The table below gives the effective hole mass, effective electron mass and band gap of 6 crystals that contain magnesium, as calculated with WC in GPAW. The crystal structures had been relaxed with PBE before these calculations were made. Unlike the other columns, the mean atomic mass follows from the formula and not from the calculations.

```
crystal      structure  hole mass (mₑ)  mean atomic mass (u)  electron mass (mₑ)  band gap (eV)
MgCd5Se3S3        P3m1            0.26                  76.6               0.092          0.662
Mg3Zn2Be3S8       C2/m            0.78                  30.4               0.630          0.963
Mg6Te5S             Cm            0.49                  68.0               0.189          1.808
Mg4Te3Se          P3m1            0.50                  69.9               0.191          1.862
MgGeO3            C2/m            2.93                  29.0               0.335          2.539
MgSiO3             R3c            1.79                  20.1               0.425          5.048
```

A tendency can be seen for the effective hole mass to be smaller where the mean atomic mass is higher. This does not hold for Mg4Te3Se and Mg6Te5S. The mean atomic mass of Mg4Te3Se is higher (69.9 u against 68.0 u), but its effective hole mass is larger, at 0.50 mₑ against 0.49 mₑ. For the 3 crystals that contain sulfur, the mean effective hole mass is 0.51 mₑ. For the remaining ones, it is 1.74 mₑ.